### Computed lattice parameter c and Debye temperature of selected crystals of space group P-4m2

The table lists the lattice parameter c and Debye temperature of 7 crystals of space group P-4m2, calculated with r2SCAN+rVV10 in VASP.

```
crystal,c (Å),elastic Debye temperature (K)
Cd2SeS,5.9841,192
Mg2SeS,5.7727,305
HfSiC2,4.7868,363
SiGeSn2,6.0496,304
Si3Ge,5.4848,549
TiSiC2,4.6130,654
InAlSb2,6.3453,241
```

The highest Debye temperature in the table is found for TiSiC2, with 654 K. The lowest Debye temperature is that of Cd2SeS, with 192 K. The Debye temperature tends to decrease as the lattice parameter c increases: crystals whose lattice parameter c is larger mostly have a lower Debye temperature. SiGeSn2 and Cd2SeS do not follow this trend. SiGeSn2 has the larger lattice parameter c (6.0496 Å against 5.9841 Å), but its Debye temperature is higher (304 K against 192 K). The 4 crystals that contain silicon have a mean Debye temperature of 468 K, compared with 246 K for the others.